Crystals of the Cu3Au type that contain palladium: calculated minimum optical phonon frequency, lattice parameter a and maximum zone-centre phonon frequency without LO shift

This table collects the calculated minimum optical phonon frequency, lattice parameter a and maximum zone-centre phonon frequency without LO shift of 6 crystals of the Cu3Au type that contain palladium. SIESTA serves for all calculations, which use PBE.

```
crystal  min. optical phonon at Γ (cm⁻¹)  a (Å)  max. phonon at Γ, no LO shift (cm⁻¹)
LaPd3                              92.46   4.23                                155.02
ScPd3                             127.13   4.00                                198.99
TiPd3                             131.92   3.92                                203.25
Cu3Pd                             153.47   3.71                                240.67
Fe3Pd                             160.71   3.73                                293.27
Li3Pd                             201.16   3.90                                439.46
```

A higher minimum optical phonon frequency mostly goes with a smaller lattice parameter a in this set. The trend does not hold for Li3Pd and Cu3Pd. Although the minimum optical phonon frequency of Li3Pd is higher (201.16 cm⁻¹ against 153.47 cm⁻¹), its lattice parameter a is larger (3.90 Å against 3.71 Å). The largest lattice parameter a belongs to LaPd3 (4.23 Å) and the smallest lattice parameter a to Cu3Pd (3.71 Å).